## Calculated surface energy and band gap across films that contain tellurium

The table below lists surface energy and band gap for 10 films that contain tellurium, all calculated with AM05 in SIESTA.

<table>
<tr><th>crystal</th><th>crystal structure</th><th>film</th><th>surface energy (J/m²)</th><th>band gap (eV)</th></tr>
<tr><td>PtTe2(10-10)</td><td>CdI2 type</td><td>10.5 Å</td><td>0.652</td><td>0.000</td></tr>
<tr><td>CdHgTeSe(11-20)</td><td>R3m</td><td>8.9 Å</td><td>0.212</td><td>1.068</td></tr>
<tr><td>MgTe(10-10)</td><td>NiAs type</td><td>14.7 Å</td><td>0.513</td><td>1.271</td></tr>
<tr><td>KInTe2(101)</td><td>I4/mcm</td><td>8.5 Å</td><td>0.331</td><td>1.337</td></tr>
<tr><td>HgCdTe2(11-20)</td><td>P3m1</td><td>9.2 Å</td><td>0.191</td><td>1.465</td></tr>
<tr><td>Hg2TeS(11-20)</td><td>R3m</td><td>4.4 Å</td><td>0.166</td><td>1.741</td></tr>
<tr><td>Cd3TeSeS(010)</td><td>Cm</td><td>6.5 Å</td><td>0.316</td><td>1.749</td></tr>
<tr><td>Zn5TeSe2S2(100)</td><td>I-4m2</td><td>4.0 Å</td><td>0.348</td><td>2.279</td></tr>
<tr><td>ZnTe(11-20)</td><td>wurtzite</td><td>8.6 Å</td><td>0.264</td><td>2.344</td></tr>
<tr><td>SrMgTeSe(11-20)</td><td>R3m</td><td>4.3 Å</td><td>0.403</td><td>2.422</td></tr>
</table>

For these crystals, the surface energy does not follow the band gap in any consistent way. Taking the 3 crystals that contain mercury on their own gives a mean surface energy of 0.190 J/m², against 0.404 J/m² for the others. Of all entries, PtTe2(10-10) has the highest surface energy, at 0.652 J/m², and Hg2TeS(11-20) the lowest, at 0.166 J/m².